We consider 7 point defects in crystals that contain nickel. Their change in volume per atom and distance to the site's neighbours were calculated at the PET-OMat-S level with UPET 0.3.1 and are listed in the table.

| crystal | crystal structure | defect | change in volume (%) | mean distance to neighbours (Å) |
|---|---|---|---|---|
| NiSi2 | fluorite | 6.25% Co | −0.5 | 2.325 |
| CoNi2Si6 | P-3m1 | Al-doped, cell of 36 atoms | 0.6 | 2.560 |
| Ni3Pt | Cmmm | 8.33% Cu | 0.5 | 2.599 |
| NiS | NiAs type | 16.7% Au | 7.2 | 2.601 |
| HfTi2NiSi4 | Pm | 25% Mn | −1.4 | 2.629 |
| Ni2Pd2SiGe3 | Pm | 25% Mn, +3% biaxial strain in the (001) plane | 0.9 | 2.679 |
| HfNi2Si2 | I4/mmm | Nb-doped, cell of 25 atoms | −0.8 | 2.958 |

Of all entries, NiS with 16.7% Au shows the largest change in volume per atom and HfTi2NiSi4 with 25% Mn the smallest, at 7.2 % and −1.4 % respectively. Sorting the crystals by change in volume per atom does not bring any clear order into their distances to the site's neighbours.